Calculated band gaps for crystals of space group P2_1/m

Let us work through a set of 13 crystals of space group P2_1/m. Their band gaps were calculated with GPAW at the PW91 level and are listed below. All crystal structures were first relaxed with PBEsol, and the calculations were then done on those structures. Note the difference in kind here: the mean atomic mass comes from the formula alone, not from the calculations.

```
crystal   band gap (eV)  mean atomic mass (u)
NaLi2F3           7.586                    16
Si2GeN4           3.736                    26
NaHO              3.195                    13
Ge2SiN4           2.884                    33
MgGeO2            2.182                    32
SrSnO2            1.820                    60
MgSnO2            1.781                    44
FeHSe2            0.000                    54
Zr2TiN3           0.000                    45
ZrTiSi2           0.000                    49
In2BiSb           0.000                   140
SiGe2Sb4          0.000                    94
SiGe2P4           0.000                    42
```

Now compare band gap with mean atomic mass. On the whole, the crystals with a larger band gap are the ones whose mean atomic mass is lower. An exception appears with SrSnO2 and SiGe2P4. Although SrSnO2 has the larger band gap (1.820 eV against 0.000 eV), its mean atomic mass of 60 u is higher than the 42 u of SiGe2P4. Measured band gaps are usually larger than those calculated with PW91.